The table lists maximum zone-centre phonon frequency without LO shift, Poisson's ratio, transverse speed of sound and minimum optical phonon frequency for 15 crystals that contain selenium, calculated with PET-MAD-S 1.6 in UPET 0.3.1.

| crystal | structure | max. phonon at Γ, no LO shift (cm⁻¹) | Poisson's ratio | transverse speed of sound (km/s) | min. optical phonon at Γ (cm⁻¹) |
|---|---|---|---|---|---|
| Mg6TeSeS4 | P3m1 | 403.45 | 0.335 | 2.672 | 32.9 |
| CaAl4PbSe8 | P422 | 445.84 | 0.268 | 2.128 | 28.2 |
| Zn3Cd2SeS4 | R3m | 338.43 | 0.338 | 2.239 | 31.3 |
| KSbSe2 | P2/c | 219.35 | 0.322 | 1.261 | 24.0 |
| Hg4Se3S | Cm | 233.69 | 0.371 | 1.327 | 19.4 |
| Hg4TeSe3 | Pmm2 | 164.68 | 0.373 | 1.248 | 20.3 |
| GaCuSeS | P-4 | 337.60 | 0.307 | 2.495 | 53.7 |
| Zn3Hg2SeS4 | Imm2 | 299.20 | 0.349 | 1.908 | 17.0 |
| Zn4TeSe2S | Pmm2 | 297.15 | 0.286 | 2.384 | 60.4 |
| Zn4CdSeS4 | R3m | 340.89 | 0.320 | 2.469 | 34.9 |
| Cu2HgSnSe4 | I-4 | 204.83 | 0.347 | 1.742 | 40.0 |
| ZrCdAu6Se6 | R3 | 238.07 | 0.290 | 1.314 | 27.7 |
| Cd2HgTe2Se | P3m1 | 171.14 | 0.367 | 1.370 | 15.8 |
| Hg4Te3Se | P-4m2 | 143.23 | 0.374 | 1.192 | 18.6 |
| TiMoSe4 | Imma | 306.89 | 0.193 | 2.745 | -84.3 |

On the whole, transverse speed of sound follows maximum zone-centre phonon frequency without LO shift: the higher the maximum zone-centre phonon frequency without LO shift, the higher the transverse speed of sound, with exceptions. Compare CaAl4PbSe8 and TiMoSe4. CaAl4PbSe8 has a higher maximum zone-centre phonon frequency without LO shift (445.84 cm⁻¹ vs 306.89 cm⁻¹), but its transverse speed of sound is lower: 2.128 km/s vs 2.745 km/s. The highest transverse speed of sound belongs to TiMoSe4 (2.745 km/s), the lowest transverse speed of sound to Hg4Te3Se (1.192 km/s).

Negative frequencies in the table stand for imaginary modes, so the structure is not stable in this form.